**Table of Young's modulus and Debye temperature for crystals that contain antimony**

For 20 crystals that contain antimony, Young's modulus and Debye temperature were calculated with MACE-MPA-0+D3(BJ) in MACE 0.3.16 and are tabulated below.

\begin{tabular}{lrrr}
\hline
crystal & structure & Young's modulus (GPa) & elastic Debye temperature (K) \\
\hline
GaInSb2 & P3m1 & 55.97 & 206 \\
GaIn4SbAs4 & Imm2 & 56.88 & 215 \\
TaSbO5 & Amm2 & 209.62 & 485 \\
Sc3SbTe4Se2 & Pm & 49.26 & 209 \\
In3Sb3Te4SeS4 & Cm & 30.92 & 157 \\
Ta3SbO10 & Pm & 207.34 & 464 \\
AlGa3In2Sb2As4 & Cm & 68.79 & 250 \\
GaIn4Sb2As3 & Cm & 53.05 & 204 \\
K3Ca2SbO6 & Fddd & 121.09 & 478 \\
In5Sb2AsP2 & R3m & 48.95 & 199 \\
AlGa2InSbP3 & Pm & 76.85 & 300 \\
AlSb & zinc blende & 67.09 & 265 \\
GaInSb2 & R3m & 53.73 & 201 \\
Bi2Sb2Te5S & C2/m & 45.04 & 166 \\
AlGa3SbAs3 & R3m & 79.55 & 284 \\
Ba5CaSb2N2 & I4/mmm & 60.30 & 225 \\
TaSbO4 & Cmmm & 136.14 & 365 \\
In3Sb3Te5SeS3 & Cm & 34.43 & 162 \\
Ga2SbAs & Pmc2\_1 & 78.76 & 267 \\
La4Pt4BiSb3 & P-43m & 80.77 & 193 \\
\hline
\end{tabular}

With 209.62 GPa, TaSbO5 tops the table in Young's modulus. At the bottom is In3Sb3Te4SeS4, with 30.92 GPa. Crystals whose Debye temperature is higher tend to have a higher Young's modulus as well.

This does not hold for GaIn4SbAs4 and La4Pt4BiSb3. Although GaIn4SbAs4 has the higher Debye temperature (215 K against 193 K), its Young's modulus of 56.88 GPa is lower than the 80.77 GPa of La4Pt4BiSb3. TaSbO5 and K3Ca2SbO6 have nearly the same Debye temperature (485 K, 478 K) but clearly different Young's moduli (209.62 GPa, 121.09 GPa).